# Calculated formation energy, mean nearest-neighbour distance and density of crystals of three elements

This brief covers 18 crystals of three elements. Their formation energy, mean nearest-neighbour distance and density, as listed in the table, were calculated with PET-OMat-S in UPET.

| crystal | structure | formation energy (eV/atom) | mean nearest-neighbour distance (Å) | density (g/cm³) |
|---|---|---|---|---|
| CoPtSi2 | Pmn2_1 | -0.5884 | 2.342 | 9.5 |
| InB4Sb5 | Cm | 0.4152 | 2.349 | 6.0 |
| In5As3P2 | Imm2 | -0.2287 | 2.614 | 5.0 |
| In2AsP | Pmn2_1 | -0.2286 | 2.604 | 5.0 |
| LaVN2 | P4/mmm | -0.5527 | 2.343 | 6.4 |
| W3Mo2N5 | Amm2 | -0.2935 | 2.188 | 13.1 |
| Co2RhIr | Pmm2 | 0.0250 | 2.561 | 13.6 |
| Mg4As2S | P3m1 | -0.5604 | 2.483 | 2.4 |
| Zr3AlN | Pm-3m | -0.9353 | 2.413 | 5.9 |
| LaPdPt4 | Cmmm | -0.7411 | 2.779 | 15.0 |
| Ta2Co9W | R3m | -0.1969 | 2.491 | 12.6 |
| Mg2ZnPd | P4/mmm | -0.4274 | 2.782 | 5.4 |
| Ca2Ga3Ag3 | Pm | -0.2992 | 2.871 | 5.9 |
| ZrNb2N3 | I4/mmm | -1.2436 | 2.204 | 7.7 |
| TaWB4 | P-6m2 | -0.4598 | 1.947 | 11.9 |
| ZnCdSe2 | R3m | -0.6437 | 2.537 | 5.2 |
| ZrPdSi4 | Amm2 | -0.2677 | 2.615 | 5.5 |
| GeSn2S3 | P-3m1 | -0.3409 | 2.835 | 4.8 |

In terms of formation energy, InB4Sb5 (0.4152 eV/atom) and ZrNb2N3 (-1.2436 eV/atom) mark the two ends of the range. The mean nearest-neighbour distance and the formation energy of these crystals do not appear to be related in any systematic way. A mean formation energy of -0.0140 eV/atom is found for the 3 entries that contain indium, as against -0.5017 eV/atom for the others.